## A table of crystals of space group I4/mmm with their maximum atomic spin moment and density of states near the Fermi level

Below are 9 crystals of space group I4/mmm. Their maximum atomic spin moment and density of states near the Fermi level come from vdW-DF-C09 calculations carried out in SIESTA. Each crystal structure had been relaxed with PBEsol beforehand.

```
crystal   max. spin moment of an atom (μB)  DOS within 0.2 eV of the Fermi level (states/eV per atom)
Ni3Ag4                                 0.5                                                        0.9
Ni2Cu2Ru                               0.5                                                        1.3
Ni2Cu2Rh                               0.5                                                        1.4
BaMn2P2                                1.4                                                        0.7
CoNi2Cu2                               1.6                                                        1.3
MnFe4                                  2.2                                                        1.0
Fe4Co                                  2.5                                                        0.7
Fe4Ni                                  2.6                                                        1.2
MnNi2Cu2                               2.7                                                        1.2
```

A mean density of states near the Fermi level of 1.2 states/eV per atom holds for the 6 crystals that contain nickel, against 0.8 states/eV per atom for the rest. Sorting the crystals by density of states near the Fermi level gives no clear pattern in their maximum atomic spin moment.